In this example, SIESTA and PBEsol were used to calculate the formation energy and lattice parameter a for 10 crystals of space group P4/mmm that contain tungsten, and the results are collected in the table below.

| crystal | formation energy (eV/atom) | a (Å) |
|---|---|---|
| PdPtW6 | 0.0730 | 3.9490 |
| WMo3 | −0.0050 | 3.1420 |
| Al5AgWMo | −0.0780 | 3.8478 |
| TaW3 | −0.0946 | 3.1848 |
| TiAl2W | −0.1595 | 2.7348 |
| Al5CuWMo | −0.1846 | 3.7584 |
| Ti2InW | −0.2165 | 3.2668 |
| Ti2AlW | −0.3028 | 3.2288 |
| AlCo2W | −0.3164 | 2.7049 |
| W2MoO9 | −2.1369 | 3.8058 |

A quick scan shows that the lattice parameter a ranges from 2.7049 Å for AlCo2W up to 3.9490 Å for PdPtW6. Comparing formation energy and lattice parameter a in this table, no clear relation between the two appears. Splitting the table into two groups helps. Those that contain molybdenum, 4 crystals in all, average 3.6385 Å in lattice parameter a, compared with 3.1782 Å for the rest.